**Cadmium-doped crystals and their calculated change in volume per atom, distance to the site's neighbours and substitution energy**

Here are 7 cadmium-doped crystals with their change in volume per atom, distance to the site's neighbours and substitution energy. Every value comes from a PBEsol calculation in GPAW 26.7.0.

```
crystal      crystal structure                                                              defect  change in volume (%)  mean distance to neighbours (Å)  substitution energy (eV)
MgZn3O4                   P3m1                                          Cd-doped, cell of 32 atoms                   1.9                             2.14                       3.5
ReSi                     P2_13                                          Cd-doped, cell of 32 atoms                   1.2                             2.79                       2.4
TiNbAl6                 P4/mmm                                          Cd-doped, cell of 32 atoms                   1.3                             2.86                       1.3
AlGa3In2As6                 Pm                                          Cd-doped, cell of 24 atoms                   1.3                             2.57                       1.0
Li2Si                     R-3m                                          Cd-doped, cell of 24 atoms                   0.0                             2.89                       0.3
Li3Al2                    R-3m  Cd-doped, +1% biaxial strain in the (0001) plane, cell of 35 atoms                  -0.2                             2.96                      -0.2
Li11Mg                   P-6m2                                          Cd-doped, cell of 48 atoms                  -1.3                             3.02                      -0.6
```

Change in volume per atom and distance to the site's neighbours roughly move against each other: where the change in volume per atom is larger, the distance to the site's neighbours is mostly smaller. Cd-doped TiNbAl6 breaks this: its change in volume per atom is larger than that of Cd-doped ReSi, 1.3 % against 1.2 %, yet its distance to the site's neighbours is larger, 2.86 Å against 2.79 Å. Averaged over the 3 crystals that contain lithium, the distance to the site's neighbours is 2.96 Å, against 2.59 Å for the rest.